We calculated the surface energy, density of states near the Fermi level and work function of 14 films with (100) faces that contain germanium with PBEsol, using GPAW, and collected the results in the table below.

```
crystal         crystal structure    film  surface energy (J/m²)  DOS within 0.2 eV of the Fermi level (states/eV per atom)  work function (eV)
BaMgGe(100)                P4/nmm   6.9 Å                   0.86                                                      0.521                3.18
MgMnGe(100)                P4/nmm   5.7 Å                   1.51                                                      0.684                4.12
CaZn2Ge2(100)              P4/nmm   6.3 Å                   0.87                                                      0.420                4.21
YCu2Ge2(100)               I4/mmm   6.0 Å                   1.60                                                      0.561                4.21
TiNiGe2(100)               Pmn2_1   9.7 Å                   1.29                                                      0.553                4.33
TiVSi2Ge2(100)                 C2   8.3 Å                   1.80                                                      0.651                4.33
CoGe(100)                    C2/m  17.0 Å                   2.02                                                      0.676                4.57
Pd2SiGe(100)               Pmn2_1   3.4 Å                   1.34                                                      0.415                4.77
GeC3(100)                    Imm2   7.1 Å                   0.51                                                      0.127                4.90
WSiGe(100)                   I4mm   9.8 Å                   2.58                                                      0.572                4.91
Pt2SiGe(100)                 Pmma   7.3 Å                   0.86                                                      0.269                4.94
Si3Ge2C(100)                 Imm2   5.4 Å                   1.23                                                      0.391                4.98
MoSiGe(100)                  Pnma  12.4 Å                   2.29                                                      0.431                4.98
PtGe(100)                    Pnma   5.7 Å                   1.52                                                      0.582                5.03
```

Looking at the surface energy, WSiGe(100) comes out on top with 2.58 J/m², and GeC3(100) comes last with 0.51 J/m². As a rule of thumb for this table, the higher the density of states near the Fermi level, the higher the surface energy, although the trend is not strict. For MgMnGe(100) against MoSiGe(100) it works the other way: the higher density of states near the Fermi level belongs to MgMnGe(100) (0.684 states/eV per atom against 0.431 states/eV per atom), but the surface energy of MgMnGe(100) is lower (1.51 J/m² against 2.29 J/m²).